Using the unnamed code and r2SCAN+SOC, I worked out the formation energy, density and volume per atom of 8 crystals that contain niobium. The results are gathered in the table. The mean atomic mass is not a result of the calculations. I read it off the formula.

| crystal | formation energy (eV/atom) | density (g/cm³) | volume per atom (Å³) | mean atomic mass (u) |
|---|---|---|---|---|
| YNbC2 (R-3m) | -0.62 | 6.45 | 13.25 | 51.5 |
| ZrNbC2 (P-3m1) | -0.88 | 7.14 | 12.11 | 52.0 |
| Nb4C3N (Fmm2) | -0.54 | 7.69 | 11.38 | 52.7 |
| Nb2V2Si4As3P (I4mm) | -0.55 | 6.05 | 14.99 | 54.6 |
| Nb4V2C3 (P-3m1) | -0.56 | 7.20 | 13.06 | 56.6 |
| Nb6CN2 (P-31m) | -0.92 | 8.07 | 13.66 | 66.4 |
| TaNb6 (I4/mmm) | 0.00 | 9.72 | 18.03 | 105.5 |
| TaNbBi2 (Cm) | 0.44 | 12.54 | 22.90 | 173.0 |

If I sort the table by density, TaNbBi2 comes out on top at 12.54 g/cm³ and Nb2V2Si4As3P at the bottom at 6.05 g/cm³. I see a general tendency for the density to be higher when the mean atomic mass is higher. It is a tendency, not a law.

Nb2V2Si4As3P and ZrNbC2 break the pattern. With 54.6 u, Nb2V2Si4As3P has the higher mean atomic mass (against 52.0 u for ZrNbC2), while its density of 6.05 g/cm³ is lower than the 7.14 g/cm³ of ZrNbC2. Although the atoms of Nb2V2Si4As3P are heavier than those of ZrNbC2, it ends up less dense. Each atom in Nb2V2Si4As3P occupies 14.99 Å³, while in ZrNbC2 it occupies 12.11 Å³, and with density defined as mean atomic mass over volume per atom, this difference in volume decides the matter. Splitting the table in two, I get a mean density of 7.31 g/cm³ for the 5 crystals that contain carbon and of 9.44 g/cm³ for the rest.